Results for crystals of space group P-6m2: elastic constant C12, longitudinal speed of sound, Poisson's ratio and shear modulus

The table below lists the elastic constant C12, longitudinal speed of sound, Poisson's ratio and shear modulus of 10 crystals of space group P-6m2. All values were calculated with EAM in LAMMPS.

| crystal | C12 (GPa) | longitudinal speed of sound (km/s) | Poisson's ratio | shear modulus (GPa) |
|---|---|---|---|---|
| Au3Pd | 158.48 | 3.488 | 0.411 | 32.3 |
| Co3Pd | 157.48 | 5.132 | 0.355 | 56.9 |
| Co3Cu5 | 150.29 | 4.408 | 0.435 | 18.0 |
| Co3Cu | 139.85 | 5.313 | 0.327 | 64.0 |
| Fe2Pd | 135.81 | 4.566 | 0.358 | 43.1 |
| Fe3Pd | 127.12 | 4.491 | 0.355 | 40.6 |
| Al3Cu5 | 125.75 | 4.606 | 0.441 | 12.8 |
| CoCu7 | 121.88 | 4.817 | 0.343 | 48.9 |
| CoCu3 | 121.73 | 4.865 | 0.334 | 52.0 |
| NiAg3 | 97.07 | 3.949 | 0.357 | 34.6 |

The shear modulus ranges from 12.8 GPa for Al3Cu5 to 64.0 GPa for Co3Cu. The Poisson's ratio and the shear modulus mostly move in opposite directions. A crystal with a higher Poisson's ratio usually has a lower shear modulus.

Compare Co3Pd and CoCu7: the Poisson's ratio is higher for Co3Pd (0.355 as opposed to 0.343), yet the shear modulus of Co3Pd is higher, at 56.9 GPa against 48.9 GPa. Although Co3Pd and NiAg3 share almost the same Poisson's ratio (0.355 against 0.357), the shear modulus of Co3Pd is 56.9 GPa and that of NiAg3 is 34.6 GPa.